We calculated the densities of states near the Fermi level of 17 crystals of space group Pm with LAK. The runs were done in VASP. The table shows the results. All structures had been relaxed with PBEsol first. That is a different method from the one used here. The mean atomic mass is not a calculated result. It follows from the formula.

| crystal | DOS within 0.2 eV of the Fermi level (states/eV per atom) | mean atomic mass (u) |
|---|---|---|
| CuAg5Sb2 | 0.157 | 106 |
| Pd2Ir2Si3Ge | 0.201 | 94 |
| Ta2NbCN2 | 0.209 | 82 |
| Pt4Si3Ge | 0.212 | 117 |
| Pd4Si3Ge | 0.221 | 73 |
| Ni4Si3Ge | 0.240 | 49 |
| NiPd2PtSi4 | 0.257 | 72 |
| Co2Pd2Si3Ge | 0.263 | 61 |
| Ni3PdSi2Ge2 | 0.275 | 60 |
| NbW2CN2 | 0.298 | 83 |
| NbMo2CN2 | 0.378 | 54 |
| HfTi2IrSi4 | 0.437 | 72 |
| Ti3NbSi4 | 0.440 | 44 |
| Ti3NbSi3Ge | 0.514 | 49 |
| CrMo3CN3 | 0.524 | 49 |
| Al2CoNi | 0.536 | 43 |
| Ti2CoNiPd2Si2 | 0.603 | 60 |

Crystals with a higher density of states near the Fermi level mostly have a lower mean atomic mass. One exception is HfTi2IrSi4. It has a higher density of states near the Fermi level than Ni4Si3Ge (0.437 states/eV per atom against 0.240 states/eV per atom), but a higher mean atomic mass (72 u against 49 u). A further exception is Ti2CoNiPd2Si2 compared with Ti3NbSi4. The density of states near the Fermi level of Ti2CoNiPd2Si2 is higher, 0.603 states/eV per atom compared with 0.440 states/eV per atom. Yet its mean atomic mass, 60 u, is higher than the 44 u of Ti3NbSi4. Consider Ni4Si3Ge 0.240 states/eV per atom, Pd4Si3Ge 0.221 states/eV per atom, Pt4Si3Ge 0.212 states/eV per atom. One element goes down a group from each crystal to the next. The density of states near the Fermi level falls every time. Ta2NbCN2 and Pt4Si3Ge have nearly the same density of states near the Fermi level, 0.209 states/eV per atom and 0.212 states/eV per atom. Their mean atomic mass differs clearly: 82 u against 117 u.